Calculated values of the density of states near the Fermi level and Fermi velocity are given below for 19 crystals of three elements. They were obtained with r2SCAN, using the unnamed plane-wave code. The geometries had been obtained in advance by relaxation with PBEsol. No calculation enters the mean atomic mass, which is fixed by the formula of each crystal.

```
crystal           mean atomic mass (u)  DOS within 0.2 eV of the Fermi level (states/eV per atom)  mean Fermi velocity (×10⁵ m/s)
FeNiB2 (Amm2)                       34                                                      0.263                             4.6
AlNiCu (I4mm)                       50                                                      0.432                             6.8
CdCoO2 (R-3m)                       51                                                      1.038                             0.6
Zr2CN (R-3m)                        52                                                      0.235                             8.6
TiCo2Cu (P3m1)                      57                                                      0.617                             3.4
FeCoNi (P3m1)                       58                                                      0.947                             3.1
FeCoNi (Imm2)                       58                                                      0.796                             3.2
WSiC2 (R3m)                         59                                                      0.382                             3.5
Co2NiCu (Cm)                        60                                                      0.909                             3.0
VZn2Ge (P4/mmm)                     64                                                      0.548                             4.2
TaMnB2 (Amm2)                       64                                                      0.255                             4.1
MnAl2Ir (P4/mmm)                    75                                                      0.475                             5.1
Ti2AlPt (I4/mmm)                    79                                                      1.113                             3.6
LaMnZn2 (P4/mmm)                    81                                                      0.670                             4.3
NiCu2Ir (Cm)                        95                                                      1.010                             2.5
In2CuRh (P4/mmm)                    99                                                      0.433                             6.1
Hf2PC (R-3m)                       100                                                      0.275                             7.4
Co2RhW (P4/mmm)                    101                                                      0.450                             3.4
ErNbMo2 (P2/m)                     113                                                      0.885                             4.4
```

The density of states near the Fermi level and the Fermi velocity are broadly related in the opposite sense, a higher density of states near the Fermi level usually going with a lower Fermi velocity. Comparison of ErNbMo2 with Co2RhW shows a departure from this pattern. The density of states near the Fermi level of ErNbMo2 is higher (0.885 states/eV per atom compared with 0.450 states/eV per atom), whereas its Fermi velocity is higher (4.4 ×10⁵ m/s compared with 3.4 ×10⁵ m/s).